Below are mean nearest-neighbour distance and surface energy of 11 films with (100) faces. All values were calculated with rigid-ion Morse in LAMMPS.

| crystal | crystal structure | film | mean nearest-neighbour distance (Å) | surface energy (J/m²) |
|---|---|---|---|---|
| TiSnO4(100) | I-4m2 | 5.7 Å | 1.90 | 1.58 |
| Mg5ZnO6(100) | C2/m | 19.2 Å | 2.11 | 1.10 |
| MgSiO3(100) | C2/m | 5.2 Å | 1.76 | 1.17 |
| ZrTiO4(100) | C2/m | 10.3 Å | 1.96 | 1.63 |
| GeO2(100) | rutile | 11.2 Å | 1.83 | 2.10 |
| SnO2(100) | rutile | 9.6 Å | 2.00 | 2.20 |
| ZrO2(100) | I4_1/amd | 10.1 Å | 2.06 | 2.06 |
| Sr2ZrTiO6(100) | I4/m | 8.4 Å | 2.05 | 1.72 |
| ZrSiO4(100) | I-4m2 | 7.5 Å | 1.79 | 1.66 |
| ZnO(100) | P4_2/mnm | 8.3 Å | 1.91 | 0.95 |
| Mg3Zn2O5(100) | C2/m | 17.3 Å | 2.03 | 2.78 |

Between the mean nearest-neighbour distance and the surface energy of these crystals no clear connection appears.